What follows is a table of mean nearest-neighbour distance and electron affinity for 6 films that contain hafnium, computed with PBE in CP2K 2026.2.

```
crystal         crystal structure                    film  mean nearest-neighbour distance (Å)  electron affinity (eV)
BaHfS3(11-20)                P3m1                   4.4 Å                                2.502                    2.56
Hf3Se2O4(101)                   –  9 Å, Se at the surface                                2.288                    4.43
Hf3S2O4(101)                    –   9 Å, S at the surface                                2.253                    4.78
Zr3Hf2O10(100)                  –  9 Å, Hf at the surface                                2.049                    2.08
ZrHfO4(001)                     –   7 Å, O at the surface                                2.012                    2.25
ZrHfTi2O8(100)               Imm2                  10.1 Å                                1.921                    5.46
```

The electron affinity ranges from 2.08 eV for Zr3Hf2O10(100) up to 5.46 eV for ZrHfTi2O8(100). The mean nearest-neighbour distance does not follow the electron affinity in any obvious way in this set.